This table gives the minimum optical phonon frequency, maximum zone-centre phonon frequency without LO shift and density of 7 crystals that contain yttrium, as obtained from SCAN calculations carried out in VASP.

\begin{tabular}{lrrr}
\hline
crystal & min. optical phonon at Γ (cm⁻¹) & max. phonon at Γ, no LO shift (cm⁻¹) & density (g/cm³) \\
\hline
YAlO3 (R32) & 129.27 & 721.38 & 4.813 \\
YRuBi (half-Heusler) & 108.00 & 151.30 & 9.207 \\
LuYO3 (P3m1) & 139.32 & 522.57 & 7.941 \\
YAlN2 (P4/mmm) & -346.01 & 628.39 & 4.957 \\
YPdBi (half-Heusler) & 132.28 & 164.04 & 9.089 \\
YScN2 (P4/mmm) & -142.88 & 541.01 & 5.119 \\
YAlO3 (P3m1) & 149.45 & 768.76 & 4.517 \\
\hline
\end{tabular}

Sorted by density, the crystals stand in the reverse sequence to that sorted by maximum zone-centre phonon frequency without LO shift, with no exceptions. Among the crystals in the table, YRuBi has the highest density (9.207 g/cm³) and YAlO3 (P3m1) has the lowest density (4.517 g/cm³).

Readers new to phonon tables should keep in mind that a negative entry does not describe a real vibration. It stands for an imaginary frequency, and its presence shows that the structure is not stable in the form given.